**The minimum optical phonon frequency and density of crystals that contain arsenic**

The 9 crystals that contain arsenic in the table below are compared by their minimum optical phonon frequency and density, which were computed with UPET at the PET-OMAD-S level. It should be said that the mean atomic mass does not come from the calculations but simply from the formula of each crystal.

| crystal | structure | min. optical phonon at Γ (cm⁻¹) | mean atomic mass (u) | density (g/cm³) |
|---|---|---|---|---|
| Al3BAs4 | P-4m2 | 71.8 | 49 | 3.98 |
| Na3Cu3AsN | Pmmm | -306.1 | 44 | 2.81 |
| In5Sb3As2 | Imm2 | 38.6 | 109 | 5.67 |
| AlIn4BAs6 | P3m1 | 28.2 | 79 | 5.26 |
| SrHg2As2 | P-3m1 | 40.6 | 128 | 8.38 |
| Li3As | Fm-3m | 185.7 | 24 | 2.83 |
| In2B3As4N | R3m | -33.1 | 58 | 5.97 |
| In6BAs2P5 | I4mm | -375.5 | 72 | 5.83 |
| Zn2PbAsP | P4mm | 33.5 | 89 | 6.44 |

Of all the crystals in the table, Li3As has the highest minimum optical phonon frequency at 185.7 cm⁻¹, while In6BAs2P5 has the lowest minimum optical phonon frequency at -375.5 cm⁻¹. The density does not follow the minimum optical phonon frequency in any obvious pattern across this set of crystals.

Any negative entries among the phonon frequencies in the table represent imaginary frequencies. These tell us that the structure cannot be stable in this form. Calculations like these do not establish whether all of the crystals can be made in practice, and some of them exist only on paper.